**Summary of change in volume per atom and maximum atomic spin moment for point defects in crystals that contain tin**

The following table gives the change in volume per atom and maximum atomic spin moment of 8 point defects in crystals that contain tin, as calculated in Quantum ESPRESSO with PBE.

| crystal | crystal structure | defect | change in volume (%) | max. spin moment of an atom (μB) |
|---|---|---|---|---|
| Ni4CuAgSn2 | R-3m | 25% Mn | 3.91 | 3.47 |
| Fe3Sn | P6_3/mmc | 16.7% Zn | -2.72 | 2.42 |
| SnO2 | Pa-3 | Fe-doped, cell of 24 atoms | -3.21 | 1.69 |
| HfSn3O8 | P2/m | 12.5% N | 1.95 | 0.71 |
| SrCu3Sn4O12 | Im-3 | Ag-doped, cell of 40 atoms | 1.38 | 0.61 |
| Co3Sn2S2 | R-3m | Br-doped, cell of 28 atoms | 1.91 | 0.60 |
| TiSnPb2O6 | I4mm | 16.7% F | 9.30 | 0.13 |
| HfGe2SnO8 | I-4 | Al-doped, cell of 48 atoms | -0.01 | 0.10 |

The maximum atomic spin moment ranges from 0.10 μB for Al-doped HfGe2SnO8 to 3.47 μB for Ni4CuAgSn2 with 25% Mn. Knowing the maximum atomic spin moment of a crystal in this table says little about its change in volume per atom.